Calculated electron affinity, minimum direct gap and ionisation energy of films with (10-10) faces

Listed are 14 films with (10-10) faces together with their electron affinity, minimum direct gap and ionisation energy. The values were calculated in GPAW 26.7.0 with HSE06@PBE. The crystal structures had been relaxed with PBEsol before these calculations were performed.

| crystal | crystal structure | film | electron affinity (eV) | minimum direct gap (eV) | ionisation energy (eV) |
|---|---|---|---|---|---|
| Li2HfF6(10-10) | P-31m | 8.6 Å | 0.9 | 9.7 | 10.59 |
| BeO(10-10) | wurtzite | 14.0 Å | 1.1 | 7.4 | 8.42 |
| CsRbCl2(10-10) | P-3m1 | 16.0 Å | 1.5 | 5.9 | 7.29 |
| LiGaS2(10-10) | P-3m1 | 9.2 Å | 4.4 | 2.6 | 6.83 |
| Ga5InN6(10-10) | P31m | 9.7 Å | 4.1 | 2.7 | 6.78 |
| MgZnO2(10-10) | R-3m | 3.5 Å | 3.7 | 3.1 | 6.77 |
| CdSe(10-10) | wurtzite | 7.4 Å | 4.1 | 2.1 | 6.21 |
| InN(10-10) | – | 12 Å, In at the surface | 5.1 | 0.7 | 5.83 |
| Ga3As2P(10-10) | P6_3mc | 3.4 Å | 3.1 | 2.6 | 5.72 |
| CdTe(10-10) | wurtzite | 15.9 Å | 3.8 | 1.9 | 5.65 |
| ZnTe(10-10) | wurtzite | 14.8 Å | 3.1 | 2.5 | 5.59 |
| Ga5InAs6(10-10) | P31m | 12.1 Å | 3.6 | 1.8 | 5.41 |
| GeC(10-10) | wurtzite | 8.4 Å, H-capped | 1.3 | 3.6 | 4.97 |
| SiGe(10-10) | wurtzite | 6.8 Å, H-capped | 3.2 | 1.7 | 4.93 |

For most pairs of crystals in the table, the one with the higher ionisation energy also has the larger minimum direct gap. The tendency does not hold for CdSe(10-10) and GeC(10-10). With an ionisation energy of 6.21 eV, CdSe(10-10) exceeds GeC(10-10) (4.97 eV) in this respect, but its minimum direct gap of 2.1 eV is smaller than that of GeC(10-10), which is 3.6 eV. Another case of this kind concerns InN(10-10) and ZnTe(10-10). The ionisation energy of InN(10-10) is higher, at 5.83 eV as opposed to 5.59 eV, while its minimum direct gap is smaller, with 0.7 eV for InN(10-10) and 2.5 eV for ZnTe(10-10). The largest minimum direct gap in the table belongs to Li2HfF6(10-10) (9.7 eV), the smallest to InN(10-10) (0.7 eV).